# Band gaps of crystals of three elements

For 11 crystals of three elements, the band gaps were calculated with G0W0@PBE using VASP 6.6.1, and the results are collected below. Each crystal structure had first been relaxed with r2SCAN+D3(BJ), and these calculations build on that. The mean atomic mass in the table is not a calculated result. It follows directly from the formula.

| crystal | structure | band gap (eV) | mean atomic mass (u) |
|---|---|---|---|
| MoTeSe | P-3m1 | 0.78 | 100.8 |
| Ga3InS4 | P3m1 | 2.26 | 56.5 |
| ScAlCl6 | R3 | 6.70 | 35.6 |
| H5C9Cl | P-1 | 2.60 | 9.9 |
| TiBr2Cl2 | C2 | 3.88 | 55.7 |
| ZrSn2S6 | C2/m | 1.52 | 57.9 |
| ScInSe3 | P3m1 | 1.92 | 79.3 |
| NbS2Cl2 | C2/m | 2.58 | 45.6 |
| ScHO2 | Cmc2_1 | 6.83 | 19.5 |
| BiSbS3 | R3m | 0.88 | 85.4 |
| MoTeS | P6_3mc | 0.73 | 85.2 |

Looking at the band gap, MoTeS is at the low end of the table with 0.73 eV and ScHO2 at the high end with 6.83 eV. The band gap mostly falls as the mean atomic mass rises. ScAlCl6 and H5C9Cl go against this: ScAlCl6 has a mean atomic mass of 35.6 u and H5C9Cl one of 9.9 u, but the band gap is 6.70 eV for ScAlCl6 and 2.60 eV for H5C9Cl, so that of ScAlCl6 is larger.